### Exercise: mean nearest-neighbour distance and effective electron mass for a set of crystals that contain phosphorus

In the table, 12 crystals that contain phosphorus appear with their mean nearest-neighbour distance and effective electron mass. Each value was calculated with r2SCAN in VASP 6.6.1.

| crystal | structure | mean nearest-neighbour distance (Å) | electron mass (mₑ) |
|---|---|---|---|
| K4MgAsP | R3m | 2.941 | 0.24 |
| AlIn3SbAsP2 | Ima2 | 2.512 | 0.07 |
| AlIn7P8 | P-42m | 2.499 | 0.10 |
| Al2GaIn5Sb2P6 | Fmm2 | 2.485 | 0.10 |
| Ga2InAs2P | I-4m2 | 2.457 | 0.06 |
| Cd4P6ICl | C2 | 2.432 | 0.33 |
| AlInP2 | R3m | 2.410 | 0.36 |
| Al2GaAs2P | P3m1 | 2.410 | 0.34 |
| Al5GaAs3P3 | P3m1 | 2.395 | 0.36 |
| Ga2PN | Cm | 2.064 | 0.14 |
| AlB3P4 | Cm | 2.013 | 0.35 |
| Zn4PC4N7 | P1 | 1.442 | 1.32 |

Of all entries, K4MgAsP had the largest mean nearest-neighbour distance (2.941 Å) and Zn4PC4N7 the smallest mean nearest-neighbour distance (1.442 Å). As a rule, though not without exceptions, the crystals with the larger mean nearest-neighbour distance were those with the smaller effective electron mass.

One exception was K4MgAsP. Its mean nearest-neighbour distance of 2.941 Å was larger than the 2.457 Å of Ga2InAs2P, but its effective electron mass of 0.24 mₑ was larger than the 0.06 mₑ of Ga2InAs2P. Likewise, AlInP2 did not follow the pattern. Its mean nearest-neighbour distance was 2.410 Å, larger than the 2.064 Å of Ga2PN, while its effective electron mass was 0.36 mₑ and thus larger than the 0.14 mₑ found for Ga2PN.